## Fermi velocity and density of states near the Fermi level for a set of elemental crystals

Each of the 9 elemental crystals in the table was calculated with LAK using VASP, and the columns give their Fermi velocity and density of states near the Fermi level.

```
crystal,structure,mean Fermi velocity (×10⁵ m/s),DOS within 0.2 eV of the Fermi level (states/eV per atom)
Cu,fcc,11.45,0.3
Sb,Pm-3m,16.04,0.5
Re,fcc,7.78,0.7
Fe,fcc,4.86,0.7
Re,hcp,5.66,0.8
Ir,bcc,6.34,1.1
Ru,fcc,6.71,1.1
Mo,fcc,4.96,1.3
Hf,bcc,3.55,2.1
```

As a rule, though not always, a crystal with a higher density of states near the Fermi level has a lower Fermi velocity. Ir and Fe go against this trend. Ir has the higher density of states near the Fermi level of the two (1.1 states/eV per atom against 0.7 states/eV per atom), yet its Fermi velocity, 6.34 ×10⁵ m/s, is higher than that of Fe, 4.86 ×10⁵ m/s. The Fermi velocity ranges from 3.55 ×10⁵ m/s for Hf to 16.04 ×10⁵ m/s for Sb.